# Calculated lattice parameters c of crystals of space group Cmm2 that contain oxygen

The following table holds results for 14 crystals of space group Cmm2 that contain oxygen, namely their lattice parameters c. These were computed with LDA in VASP 6.6.1. The mean atomic mass in the table is not a result of the calculations. It follows directly from the chemical formula.

| crystal | c (Å) | mean atomic mass (u) |
|---|---|---|
| WTeSe3O3 | 5.50 | 74.5 |
| TaNb2WO8 | 5.71 | 56.5 |
| VIrRu2O8 | 5.97 | 47.8 |
| IrRu2MoO8 | 5.98 | 51.5 |
| SiGeSn2O8 | 6.00 | 38.8 |
| Hf2VIrO8 | 6.04 | 60.7 |
| TiIrRu2O8 | 6.07 | 47.5 |
| TaIr2WO8 | 6.15 | 73.1 |
| Hf2TiNbO8 | 6.18 | 52.1 |
| Hf2NbIrO8 | 6.19 | 64.2 |
| Hf2TaIrO8 | 6.20 | 71.5 |
| HfGeSn2O8 | 6.23 | 51.4 |
| ScHf2NbO8 | 6.28 | 51.9 |
| LuHf2NbO8 | 6.37 | 62.7 |

At 6.37 Å, the lattice parameter c of LuHf2NbO8 is the largest in this set, while WTeSe3O3 has the smallest lattice parameter c, 5.50 Å. For these crystals, the mean atomic mass does not follow the lattice parameter c in any clear way. Taken together, the 3 crystals in the table that contain tungsten have a mean lattice parameter c of 5.79 Å. For the other crystals, the mean is 6.14 Å.